Results for films that contain silicon: density of states near the Fermi level, surface energy and work function

We computed density of states near the Fermi level, surface energy and work function with r2SCAN in GPAW for 8 films that contain silicon, and the table gives the results.

```
crystal          crystal structure    film  DOS within 0.2 eV of the Fermi level (states/eV per atom)  surface energy (J/m²)  work function (eV)
Ta2NbSi6(001)                 C222  13.1 Å                                                      0.614                   2.53                4.19
NbSi2(0001)                 P6_422   6.6 Å                                                      0.826                   2.37                4.08
MoSiC2(11-20)                  R3m   7.7 Å                                                      0.431                   1.96                4.57
FeSi2(110)                fluorite   9.4 Å                                                      0.651                   1.64                4.81
PtSi(001)                     Pnma   8.9 Å                                                      0.344                   1.58                4.92
Pd6Si2Ge(10-10)              P-62m  17.0 Å                                                      0.209                   1.48                4.65
TiSi(010)                     Cmmm   4.1 Å                                                      0.403                   1.05                3.59
NiSi(001)                    P2_13  11.2 Å                                                      0.312                   0.84                4.78
```

On the whole, the density of states near the Fermi level follows the surface energy: a crystal with a higher surface energy usually has a higher density of states near the Fermi level. The tendency does not hold for Ta2NbSi6(001) compared with NbSi2(0001). Although the surface energy of Ta2NbSi6(001) is higher, at 2.53 J/m² against 2.37 J/m², its density of states near the Fermi level of 0.614 states/eV per atom is lower than the 0.826 states/eV per atom of NbSi2(0001). At one end of the density of states near the Fermi level range we find NbSi2(0001) with 0.826 states/eV per atom, and at the other end Pd6Si2Ge(10-10) with 0.209 states/eV per atom.